Table of mean nearest-neighbour distance, effective electron mass and band gap for crystals of three elements

The table lists the mean nearest-neighbour distance, effective electron mass and band gap of 12 crystals of three elements. All values were calculated with PBEsol in VASP.

\begin{tabular}{lrrrr}
\hline
crystal & structure & mean nearest-neighbour distance (Å) & electron mass (mₑ) & band gap (eV) \\
\hline
BaWS4 & I4\_1/a & 2.358 & 1.30 & 1.4 \\
Mg2TiO4 & Imma & 1.968 & 1.43 & 2.7 \\
Rb2AgSb & Cmcm & 3.189 & 0.44 & 1.2 \\
ZrNiGe & half-Heusler & 2.521 & 0.65 & 0.7 \\
Zr4HfO10 & I4/mmm & 2.188 & 0.80 & 3.3 \\
K2SiO3 & Cmcm & 2.044 & 0.43 & 4.3 \\
K4SnO4 & P-43m & 2.367 & 0.45 & 2.6 \\
Si3GeO8 & P-4 & 1.635 & 0.60 & 5.2 \\
BaPdTe & I4\_1md & 2.944 & 0.12 & 0.3 \\
Rb4HfSe4 & P-43m & 2.930 & 0.37 & 2.5 \\
KZnSb & P-6m2 & 2.964 & 0.05 & 0.5 \\
Sr3GeTe & P3m1 & 3.233 & 0.23 & 0.4 \\
\hline
\end{tabular}

The effective electron mass and the mean nearest-neighbour distance tend to move in opposite directions. A larger effective electron mass usually goes with a smaller mean nearest-neighbour distance. An exception is ZrNiGe. Its effective electron mass of 0.65 mₑ is larger than the 0.43 mₑ of K2SiO3. Its mean nearest-neighbour distance of 2.521 Å is larger than the 2.044 Å of K2SiO3. Of all crystals here, Mg2TiO4 has the largest effective electron mass, with 1.43 mₑ. At the other end is KZnSb, with 0.05 mₑ.